Using VASP with PBEsol, we computed the band gap and maximum zone-centre phonon frequency without LO shift of 15 crystals that contain hafnium. The results are listed in the table.

| crystal | structure | band gap (eV) | max. phonon at Γ, no LO shift (cm⁻¹) |
|---|---|---|---|
| HfTiO4 | Cmmm | 2.11 | 799.96 |
| SrHfO3 | R-3c | 4.09 | 823.20 |
| HfTi2N3 | P-3m1 | 0.00 | 576.54 |
| HfTiPb2O6 | I4mm | 2.19 | 812.51 |
| HfTlCu3Se4 | P-43m | 1.62 | 282.12 |
| HfSnO4 | P-4m2 | 1.86 | 685.24 |
| HfSiSn2O8 | Cmm2 | 1.98 | 804.75 |
| SrHfS3 | cubic perovskite | 0.49 | 362.92 |
| HfSnPb2O6 | I4mm | 2.36 | 800.66 |
| YZrHf2 | P-6m2 | 0.00 | 156.26 |
| HfTiC2 | P4/mmm | 0.00 | 649.74 |
| HfRe2 | P6_3/mmc | 0.00 | 252.96 |
| Hf2TaC3 | I4/mmm | 0.00 | 661.37 |
| BaHfN2 | R3m | 1.69 | 788.20 |
| HfTiGe2O6 | I4mm | 1.49 | 850.75 |

Of all the crystals in the table, HfTiGe2O6 had the highest maximum zone-centre phonon frequency without LO shift (850.75 cm⁻¹), and YZrHf2 had the lowest maximum zone-centre phonon frequency without LO shift (156.26 cm⁻¹). When the crystals were compared, those with a higher maximum zone-centre phonon frequency without LO shift mostly also had a larger band gap.

An exception to this was HfTiGe2O6: its maximum zone-centre phonon frequency without LO shift (850.75 cm⁻¹) was higher than that of HfTiO4 (799.96 cm⁻¹), but its band gap (1.49 eV) was smaller than that of HfTiO4 (2.11 eV). For SrHfO3 and HfTiPb2O6, the maximum zone-centre phonon frequency without LO shift was nearly equal, 823.20 cm⁻¹ against 812.51 cm⁻¹, yet the band gap differed clearly, 4.09 eV against 2.19 eV. Averaged over the 7 crystals that contain oxygen, the maximum zone-centre phonon frequency without LO shift was 796.72 cm⁻¹. For the other crystals it was 466.26 cm⁻¹. Band gaps calculated with PBEsol are usually smaller than measured ones.